**Table of Poisson's ratio and volume per atom for a set of crystals that contain zinc**

For 14 crystals that contain zinc, the Poisson's ratio and volume per atom have been calculated with PET-OMat-S, using UPET 0.3.1. The results are collected in the table below.

```
crystal	structure	Poisson's ratio	volume per atom (Å³)
Cs6ZnSe4	P6_3mc	0.281	42.51
ZnCd2Te3	I-4m2	0.315	33.98
LaZnAuBi2	P3m1	0.319	30.71
Mg3Zn3TeSe3S2	P31m	0.324	25.01
ZnHgS2	P6_3mc	0.325	23.42
Zn2HgSe3	P1	0.301	23.36
Zn6Cd2TeSeS6	Pm	0.311	23.21
MgZn2CdS4	Amm2	0.320	22.33
ZnAlAsS	R3m	0.265	21.95
Mg3Zn2BeCd2S8	Cmm2	0.322	21.78
ZnCdP4	F222	0.242	21.03
ZnS	zinc blende	0.292	20.21
HfZn2Ga	P4/mmm	0.271	16.47
Zn2CdCuO4	Amm2	0.411	14.01
```

Within this set of crystals, the volume per atom gives no reliable indication of the Poisson's ratio. Among all entries, the Poisson's ratio is highest for Zn2CdCuO4, with 0.411, and lowest for ZnCdP4, with 0.242.